## A table of crystals that contain selenium and their band gaps

This table collects 15 crystals that contain selenium together with their band gaps. The values come from calculations with HSE06, run in VASP 6.6.1. Keep in mind that the structures were first relaxed with PBEsol, and only then were the values calculated with another method. Unlike the other columns, the mean atomic mass is not calculated from the crystal structure but from the formula alone.

\begin{tabular}{lrrr}
\hline
crystal & structure & band gap (eV) & mean atomic mass (u) \\
\hline
TiSnSeO2 & Pmm2 & 0.00 & 56 \\
La8Se7SO4 & P1 & 3.03 & 88 \\
Na2HgSnSe3S & Cm & 1.35 & 79 \\
MgSe & rock salt & 2.69 & 52 \\
CuAg2AsSe4 & I-4 & 0.24 & 84 \\
NaSbSe2 & R-3m & 1.16 & 76 \\
Pb3TeSe2 & P-3m1 & 0.84 & 151 \\
CaY2Te2Se2 & P2/m & 1.65 & 90 \\
Au2GeSe3 & Cm & 0.00 & 117 \\
MgCdTeSe & Pmm2 & 2.09 & 86 \\
Li2AlGaSe4 & Pc & 3.45 & 53 \\
IrAsSe & P2\_13 & 2.03 & 115 \\
BiSe & NiAs type & 0.00 & 144 \\
NaAgSe & P4/nmm & 1.01 & 70 \\
MnCr3Se4 & P2/m & 0.00 & 66 \\
\hline
\end{tabular}

The mean atomic mass is almost equal for Au2GeSe3 (117 u) and IrAsSe (115 u). Their band gap, however, differs clearly, with 0.00 eV for Au2GeSe3 and 2.03 eV for IrAsSe. If you compare the mean atomic mass with the band gap, no clear pattern shows up in this table.